# Minimum direct gap and effective electron mass of crystals that contain oxygen

What follows are the calculated minimum direct gap and effective electron mass of 8 crystals that contain oxygen. The method was AK13, and the program was VASP. Before these calculations, the structures had already been relaxed with HSE06.

```
crystal     structure  minimum direct gap (eV)  electron mass (mₑ)
BaSrScSbO6         R3                    4.164                 0.6
CaSi2O5          C2/c                    6.893                 0.6
GaBiO3             Cm                    4.133                 0.5
MgSiO3            R-3                    8.155                 0.5
CaGe2O5          C2/c                    3.847                 0.4
CaSn2O5          C2/c                    2.888                 0.4
CaPb2O5          C2/c                    1.183                 0.4
ZnGeO3            R-3                    3.665                 0.3
```

The minimum direct gap spans a range from 1.183 eV for CaPb2O5 to 8.155 eV for MgSiO3. The effective electron mass and the minimum direct gap mostly move together. A larger effective electron mass usually comes with a larger minimum direct gap.

The tendency does not hold for BaSrScSbO6 and MgSiO3. Of the two, BaSrScSbO6 has the larger effective electron mass, at 0.6 mₑ compared with 0.5 mₑ. But its minimum direct gap of 4.164 eV is smaller than the 8.155 eV of MgSiO3. CaPb2O5 and ZnGeO3 also go against the trend. CaPb2O5 has the larger effective electron mass, at 0.4 mₑ against 0.3 mₑ. Yet its minimum direct gap of 1.183 eV is smaller than the 3.665 eV of ZnGeO3. Moving one element down its group yields the series CaSi2O5 6.893 eV, CaGe2O5 3.847 eV, CaSn2O5 2.888 eV, CaPb2O5 1.183 eV. The minimum direct gap goes down every time.